Results for sulfur vacancies in crystals that contain sulfur: defect formation energy, outward shift of the neighbours and density of states near the Fermi level

For 9 sulfur vacancies in crystals that contain sulfur, the following table gives the defect formation energy, outward shift of the neighbours and density of states near the Fermi level as calculated with r2SCAN+D3(BJ) in the unnamed plane-wave code.

```
crystal,crystal structure,defect,defect formation energy (eV),mean outward shift of neighbours (Å),DOS within 0.4 eV of the Fermi level (states/eV per atom)
Ta2W2TeS7,P3m1,"S vacancy (site 5 of 7), cell of 35 atoms",3.10,0.200,0.29
Zr3PtTe4S4,Pm,"S vacancy (site 3 of 4), cell of 23 atoms",4.16,0.045,0.29
Hf2TaSnS8,P3m1,"S vacancy (site 7 of 8), cell of 47 atoms",4.57,0.001,0.28
Sc3S2,R-3m,"S vacancy, cell of 34 atoms",0.31,-0.037,0.77
GeSeS,P-3m1,"S vacancy, cell of 53 atoms",1.51,0.270,0.20
Hf2Te3S,C2/m,"S vacancy, cell of 35 atoms",4.21,0.433,0.30
Ta2PdSe3S3,Cm,"S vacancy (site 3 of 3), cell of 26 atoms",2.75,-0.014,0.17
TiTaMo2S8,Pmm2,"S vacancy (next to 2 Mo and 1 Ti), cell of 23 atoms",2.47,0.161,0.39
NbW3S8,Pmm2,"S vacancy (site 3 of 4), cell of 23 atoms",3.39,-0.087,0.20
```

Across the table, the outward shift of the neighbours gives no clear indication of the density of states near the Fermi level. The outward shift of the neighbours is largest for the S vacancy in Hf2Te3S, at 0.433 Å, and smallest for the S vacancy in NbW3S8, at −0.087 Å.

Each defect is neutral, and its energy counts the atoms it adds or removes against the pure elements.